# Band gaps computed for crystals of space group R3m that contain nitrogen

The table lists band gaps for 10 crystals of space group R3m that contain nitrogen, calculated with LDA in VASP. Structural relaxation was performed separately, with r2SCAN. The column for mean atomic mass is derived from the composition alone.

```
crystal    band gap (eV)  mean atomic mass (u)
Ga2PN               0.00                  46.1
InN                 0.00                  64.4
AlGa4N5             2.09                  37.6
TiNb4CN4            0.00                  48.8
In5As2PN2           0.00                  78.3
GaN                 1.84                  41.9
GaAl3N4             2.92                  25.8
AlN                 3.74                  20.5
Al5As2PN2           0.00                  34.4
B2PN                0.31                  16.7
```

Series with one element varied down a group: AlN 3.74 eV, GaN 1.84 eV, InN 0.00 eV. The band gap decreases at each step. A larger band gap is mostly accompanied by a lower mean atomic mass. The tendency does not hold for AlGa4N5 compared with B2PN. Although the band gap of AlGa4N5 is larger (2.09 eV against 0.31 eV), its mean atomic mass, 37.6 u, is higher than the 16.7 u of B2PN. Another exception occurs for GaN relative to Al5As2PN2. Band gap: 1.84 eV for GaN, 0.00 eV for Al5As2PN2, so the band gap of GaN is larger. Mean atomic mass: 41.9 u for GaN, 34.4 u for Al5As2PN2, so the mean atomic mass of GaN is higher. Mean band gap: 2.19 eV for the 4 crystals that contain aluminium, 0.36 eV for the remaining crystals.